For 8 oxygen-doped crystals that contain sulfur, the gap between filled and empty levels and substitution energy were calculated with PBEsol using VASP, and the results are collected in the following table.

| crystal | crystal structure | defect | gap between filled and empty levels (eV) | substitution energy (eV) |
|---|---|---|---|---|
| BaAl2Se2S2 | Cccm | O-doped, cell of 28 atoms | 3.2 | −2.116 |
| LiScS2 | R-3m | O-doped, cell of 52 atoms | 1.4 | −2.072 |
| ZnAg2SiS4 | Pc | O-doped, cell of 32 atoms | 1.6 | −1.615 |
| SnS2 | – | O-doped, sheet, cell of 36 atoms | 1.4 | −1.520 |
| ZrSiS | Cmme | O-doped, +1.6% biaxial strain in the (110) plane, cell of 24 atoms | 0.0 | −0.729 |
| Cu6Hg3As4S12 | R3 | O-doped, cell of 25 atoms | 0.3 | −0.676 |
| Pb2TeS | R-3m | O-doped, cell of 28 atoms | 0.5 | −0.415 |
| CuCSN | P6_3mc | O-doped, cell of 32 atoms | 0.0 | 0.431 |

Crystals with a higher substitution energy tend to have a smaller gap between filled and empty levels, although the relation is not strict. Not every pair follows this rule. With −0.415 eV against −0.729 eV, O-doped Pb2TeS has a higher substitution energy than O-doped ZrSiS, but its gap between filled and empty levels is larger: 0.5 eV compared with 0.0 eV. The substitution energy ranges from −2.116 eV for O-doped BaAl2Se2S2 to 0.431 eV for O-doped CuCSN.

Each defect is taken to be neutral, and its energy is computed for atoms exchanged with the pure elements.